Table of minimum direct gap and density for crystals of space group R-3m

For 12 crystals of space group R-3m the minimum direct gap and density were computed with PBEsol, using CP2K, and the results are listed below.

\begin{tabular}{lrr}
\hline
crystal & minimum direct gap (eV) & density (g/cm³) \\
\hline
KCoO2 & 1.0 & 4.93 \\
Ba2NCl & 1.1 & 4.84 \\
NaBiS2 & 1.6 & 5.11 \\
KBiO2 & 1.6 & 6.61 \\
Sr2PI & 2.0 & 4.07 \\
CuScO2 & 2.0 & 4.61 \\
YTlS2 & 2.3 & 5.88 \\
Cs4HfGeCl12 & 2.4 & 3.63 \\
NaYS2 & 3.0 & 3.27 \\
LiN3 & 4.1 & 1.86 \\
NaYO2 & 4.3 & 4.35 \\
RbN3 & 4.4 & 2.22 \\
\hline
\end{tabular}

In most cases, a crystal whose density is higher has a minimum direct gap that is smaller. YTlS2 goes against this. Its density is higher than that of Ba2NCl (5.88 g/cm³ against 4.84 g/cm³), yet its minimum direct gap is larger (2.3 eV against 1.1 eV). Another exception shows up when KBiO2 is compared with KCoO2. The density of KBiO2 is higher, 6.61 g/cm³ against 4.93 g/cm³, yet its minimum direct gap is larger: 1.6 eV for KBiO2 and 1.0 eV for KCoO2. The 3 crystals that contain nitrogen have a mean density of 2.97 g/cm³, while the rest average 4.72 g/cm³. At the top end of the density column sits KBiO2 with 6.61 g/cm³. At the bottom end sits LiN3 with 1.86 g/cm³.